### Band gap and formation energy: results for crystals of space group C2/c

The table below lists band gap and formation energy for 14 crystals of space group C2/c, calculated with PBEsol in the unnamed plane-wave code.

| crystal | band gap (eV) | formation energy (eV/atom) |
|---|---|---|
| Rb2KF3 | 5.8 | -2.68 |
| CaO2 | 3.1 | -2.06 |
| Na2SnO3 | 2.7 | -1.78 |
| Nb2O5 | 2.6 | -2.71 |
| HfZn3AlGa2 | 0.0 | -0.18 |
| Ag2Au | 0.0 | -0.05 |
| AuPt2 | 0.0 | 0.07 |
| ScBiS2 | 0.0 | -1.29 |
| AlInSe2 | 0.0 | -0.64 |
| LaNbSe4 | 0.0 | -1.16 |
| LiCo2O3 | 0.0 | -1.18 |
| Ni4B3 | 0.0 | -0.34 |
| Pd4B3 | 0.0 | -0.11 |
| Pt4B3 | 0.0 | -0.09 |

AuPt2 has the highest formation energy, 0.07 eV/atom, and Nb2O5 the lowest, -2.71 eV/atom. Formation energy generally runs against band gap: crystals whose band gap is larger mostly have a lower formation energy. The tendency does not hold for CaO2 and Nb2O5. With band gap values of 3.1 eV and 2.6 eV, the formation energy of CaO2 is higher: -2.06 eV/atom against -2.71 eV/atom. Mean formation energy is -1.93 eV/atom for the 4 crystals that contain oxygen and -0.65 eV/atom for the rest. Down the group, formation energy rises at each step: Ni4B3 -0.34 eV/atom, Pd4B3 -0.11 eV/atom, Pt4B3 -0.09 eV/atom.